Listed below are the calculated Poisson's ratio and band gap of 10 crystals that contain lithium. The calculations were done with LDA in Quantum ESPRESSO 7.5.

| crystal | Poisson's ratio | band gap (eV) |
|---|---|---|
| Li2Al2SiGe (P-4m2) | 0.18 | 0.0 |
| LiPb (CsCl type) | 0.35 | 0.0 |
| LiBiF4 (R-3m) | 0.34 | 4.2 |
| LiAlSi (half-Heusler) | 0.18 | 0.0 |
| LiCu2Ge (Heusler) | 0.32 | 0.0 |
| Li3Mg (Fm-3m) | 0.35 | 0.0 |
| Li2Y (cubic Laves) | 0.36 | 0.0 |
| LiBr (rock salt) | 0.23 | 5.1 |
| LiCo2Ge (Heusler) | 0.26 | 0.0 |
| LiIn2Rh (Heusler) | 0.33 | 0.0 |

No clear trend links the band gap to the Poisson's ratio in this table.